### Crystals that contain bismuth: elastic constant C13, formation energy and elastic constant C11

The table lists the elastic constant C13, formation energy and elastic constant C11 of 9 crystals that contain bismuth, calculated with PET-OMat-S+D3(BJ) in UPET.

| crystal | structure | C13 (GPa) | formation energy (eV/atom) | C11 (GPa) |
|---|---|---|---|---|
| Al5BiSb4 | R3m | 28 | 0.00 | 93.23 |
| InBiS3 | R3m | 21 | −0.56 | 85.43 |
| BiSb3S6 | R3m | 22 | −0.37 | 80.26 |
| BiSbSe3 | R3m | 26 | −0.34 | 76.92 |
| BiSbSe2 | P3m1 | 27 | −0.29 | 70.51 |
| Bi2Te3 | R-3m | 34 | −0.22 | 66.79 |
| MnBiSbTe4 | R3m | 28 | −0.17 | 66.09 |
| Bi3Te2Se | P3m1 | 30 | −0.22 | 65.04 |
| Bi3TeSe2 | P-3m1 | 32 | −0.26 | 60.67 |

Formation energy and elastic constant C13 mostly change together, with higher formation energies going along with higher elastic constants C13. Al5BiSb4 and Bi2Te3 go against this. Al5BiSb4 has the higher formation energy (0.00 eV/atom against −0.22 eV/atom), yet its elastic constant C13, 28 GPa, is lower than that of Bi2Te3, 34 GPa. MnBiSbTe4 and Bi3TeSe2 also run against the trend. The formation energy of MnBiSbTe4 is higher (−0.17 eV/atom against −0.26 eV/atom), but the elastic constant C13 of MnBiSbTe4, 28 GPa, is lower than the 32 GPa found for Bi3TeSe2. No crystal in the table exceeds the formation energy of Al5BiSb4, 0.00 eV/atom, and none falls below that of InBiS3, −0.56 eV/atom.